### Calculated distance to the site's neighbours, substitution energy and change in volume per atom of point defects in crystals that contain antimony

The table lists the distance to the site's neighbours, substitution energy and change in volume per atom of 14 point defects in crystals that contain antimony, calculated with PET-MAD-S 1.6 in UPET.

```
crystal      crystal structure                      defect  mean distance to neighbours (Å)  substitution energy (eV)  change in volume (%)
AlIn2SbAs2                Imm2  Ge-doped, cell of 30 atoms                             2.49                       0.9                 -1.06
InCdSbS                    R3m  Ag-doped, cell of 28 atoms                             2.70                       0.9                 -0.93
GaIn2SbAs2                P3m1  Al-doped, cell of 24 atoms                             2.61                      -0.1                  0.16
GaIn2Sb2As                P3m1  Te-doped, cell of 36 atoms                             2.85                      -0.3                  0.45
Ga4BiSb3                 P-4m2   S-doped, cell of 32 atoms                             2.58                       0.0                 -0.95
BaZrAg2Sb4                P4mm  Hf-doped, cell of 32 atoms                             3.24                       0.6                 -0.13
AlGa3SbAsP2               Aem2  Be-doped, cell of 32 atoms                             2.27                       0.7                 -1.80
Bi2SbSe3                 P-3m1  Ge-doped, cell of 24 atoms                             2.85                      -0.1                 -0.86
Au5Sb                      R32  As-doped, cell of 24 atoms                             2.94                       0.3                 -1.39
Ga4In2Sb5P                  Pm  Te-doped, cell of 24 atoms                             2.79                      -0.2                  0.85
SrAg4Sb2                  R-3m  Se-doped, cell of 28 atoms                             3.16                      -0.8                 -0.71
Cu3SbSe4                 I-42m   I-doped, cell of 32 atoms                             2.80                       0.3                  1.79
In2SbN                   P-4m2  As-doped, cell of 32 atoms                             2.68                      -1.6                  3.60
In6SbAs5                    Pm  Se-doped, cell of 24 atoms                             2.78                      -0.5                  1.01
```

Across the table, the change in volume per atom largely falls as the substitution energy rises. I-doped Cu3SbSe4 has a higher substitution energy than Se-doped SrAg4Sb2, 0.3 eV against -0.8 eV, but a larger change in volume per atom, 1.79 % against -0.71 %. This runs against the trend. A further exception: Ag-doped InCdSbS has the higher substitution energy (0.9 eV against 0.3 eV for As-doped Au5Sb), yet its change in volume per atom is larger (-0.93 % against -1.39 %). In the table, Be-doped AlGa3SbAsP2 has the smallest change in volume per atom, -1.80 %, and As-doped In2SbN the largest, 3.60 %. All defects are neutral. Energies refer to exchange of atoms with the pure elements.